The table below lists the transverse speed of sound, Young's modulus and minimum direct gap of 15 crystals that contain scandium, as calculated with PBEsol in the unnamed code.

```
crystal                transverse speed of sound (km/s)  Young's modulus (GPa)  minimum direct gap (eV)
Sc2AlN3 (Immm)                                      6.1                  386.3                     1.53
ScAl3N4 (P-43m)                                     4.9                  208.8                     3.63
YSc3InN5 (R3m)                                      4.8                  315.2                     1.26
Sc2AlGaO6 (P-6m2)                                   4.6                  245.4                     3.37
YSc2In2N5 (Imm2)                                    4.2                  280.7                     1.23
Sc2GaIn2N5 (R-3m)                                   3.9                  257.3                     1.75
ScGa2InO6 (P-3m1)                                   3.7                  212.6                     2.33
YScTa2O8 (C2)                                       3.1                  186.3                     3.92
Y3ScIn4B4N12 (P3m1)                                 3.0                  121.5                     0.35
Sc2Se3 (Immm)                                       2.7                   83.1                     1.16
ScInCu2O4 (C2/m)                                    2.7                  107.8                     1.26
ScIn2Cu3O6 (C2/m)                                   2.5                  103.7                     1.11
ScPtSb (half-Heusler)                               2.5                  152.5                     0.87
Sc2Se3 (C2/m)                                       2.4                   71.0                     0.77
LaSc2S4Cl (P4/mmm)                                  2.3                   44.2                     0.68
```

Of the crystals in the table, YScTa2O8 has the largest minimum direct gap, at 3.92 eV, and Y3ScIn4B4N12 has the smallest, at 0.35 eV. The data indicate that transverse speed of sound and minimum direct gap tend to increase together. A higher transverse speed of sound is mostly accompanied by a larger minimum direct gap. One exception is Sc2AlN3, compared with YScTa2O8. Although the transverse speed of sound of Sc2AlN3 is higher (6.1 km/s against 3.1 km/s), its minimum direct gap (1.53 eV) is smaller than that of YScTa2O8 (3.92 eV). The 3 crystals that contain aluminium have a mean minimum direct gap of 2.84 eV, compared with 1.39 eV for the remaining crystals.